**On the mean nearest-neighbour distance and net spin moment per atom of films that contain niobium**

Calculations with PBEsol in VASP 6.6.1 gave the mean nearest-neighbour distance and net spin moment per atom of 18 films that contain niobium, which are collected in the table below.

\begin{tabular}{lrrrr}
\hline
crystal & crystal structure & film & mean nearest-neighbour distance (Å) & net moment per atom (μB) \\
\hline
NbFe2(10-10) & P6\_3/mmc & 4.1 Å & 2.427 & 1.11 \\
NbFeO4(100) & Cmmm & 13.0 Å & 1.905 & 0.73 \\
NbMnO4(100) & I-4m2 & 3.9 Å & 1.853 & 0.67 \\
Nb2MnCrP2(100) & Pmn2\_1 & 5.3 Å & 2.387 & 0.65 \\
NbCrO4(100) & I-4m2 & 7.7 Å & 1.896 & 0.50 \\
Nb2CrFe(110) & P4/mmm & 6.5 Å & 2.563 & 0.44 \\
NbCrC2(001) & – & 9 Å, Cr at the surface & 2.041 & 0.41 \\
NbVO4(100) & I-4m2 & 7.7 Å & 1.899 & 0.32 \\
Nb4V2C3(10-10) & – & 8 Å, V at the surface & 2.095 & 0.26 \\
Nb3MoN4(10-10) & – & 10 Å, Mo at the surface & 2.145 & 0.17 \\
NbVN2(11-20) & P-6m2 & 5.7 Å & 1.966 & 0.14 \\
NbCrC(100) & P4/nmm & 6.2 Å & 1.998 & 0.14 \\
Nb2Ru3O10(001) & – & 8 Å, Nb at the surface & 1.876 & 0.11 \\
Nb2Cr3Co5(110) & – & 9 Å, Nb at the surface & 2.439 & 0.07 \\
Ti3Nb3S2O10(100) & – & 10 Å, S at the surface & 2.005 & 0.07 \\
Ti3Nb3Se2O10(100) & – & 10 Å, Se at the surface & 2.024 & 0.07 \\
Nb2Mo3Si10(100) & – & 8 Å, Nb at the surface & 2.583 & 0.05 \\
TiNbO4(100) & I-4m2 & 3.9 Å & 1.869 & 0.00 \\
\hline
\end{tabular}

The net spin moment per atom ranged from 0.00 μB for TiNbO4(100) to 1.11 μB for NbFe2(10-10). Within this table, the mean nearest-neighbour distance showed no consistent dependence on the net spin moment per atom. For the 3 crystals in the table that contain iron, the net spin moment per atom averaged 0.76 μB. The remaining crystals averaged 0.24 μB.